The table below lists the bulk modulus, formation energy, Poisson's ratio and Young's modulus of 17 crystals of three elements, which I calculated with PET-OMat-S in UPET 0.3.1.

| crystal | structure | bulk modulus (GPa) | formation energy (eV/atom) | Poisson's ratio | Young's modulus (GPa) |
|---|---|---|---|---|---|
| VW2N3 | P-6m2 | 337.5 | -0.60 | 0.28 | 443.8 |
| Pd4Pt2Ge3 | Amm2 | 159.8 | -0.50 | 0.40 | 99.1 |
| B3P2N | Cmc2_1 | 198.4 | -0.42 | 0.14 | 428.3 |
| HgCdTe2 | P-4m2 | 33.0 | -0.31 | 0.32 | 35.8 |
| Zr6AlSn | Pm-3 | 93.3 | -0.31 | 0.31 | 105.6 |
| Ti3Al2Cu | P2/m | 110.5 | -0.29 | 0.31 | 125.3 |
| Ta2GaFe3 | P6_3/mmc | 192.8 | -0.27 | 0.30 | 233.5 |
| HfWSi4 | Amm2 | 151.1 | -0.22 | 0.33 | 156.9 |
| AlFe3C | Pm-3m | 216.5 | -0.20 | 0.25 | 326.7 |
| Ni2AuSn | P4/mmm | 144.9 | -0.11 | 0.37 | 115.6 |
| MnNi6Pt5 | P4/mmm | 197.7 | -0.09 | 0.32 | 210.8 |
| Au3SiSn3 | Cm | 63.8 | -0.08 | 0.41 | 35.9 |
| Ag3PbP7 | P2_1/m | 41.8 | -0.03 | 0.26 | 60.5 |
| NbNiCu2 | F-43m | 169.5 | 0.02 | 0.43 | 74.1 |
| Fe2CoPd | I4/mmm | 142.0 | 0.03 | 0.35 | 131.1 |
| CoNi4Cu5 | P-6m2 | 176.2 | 0.05 | 0.32 | 188.0 |
| Mn2ReSn | Heusler | 226.0 | 0.28 | 0.42 | 113.7 |

Of all entries, VW2N3 comes out with the highest bulk modulus (337.5 GPa). The lowest bulk modulus is that of HgCdTe2, at 33.0 GPa. On the whole, the bulk modulus is higher where the Young's modulus is higher. An exception is Ti3Al2Cu: its Young's modulus is higher than that of NbNiCu2 (125.3 GPa against 74.1 GPa), yet its bulk modulus is lower (110.5 GPa against 169.5 GPa).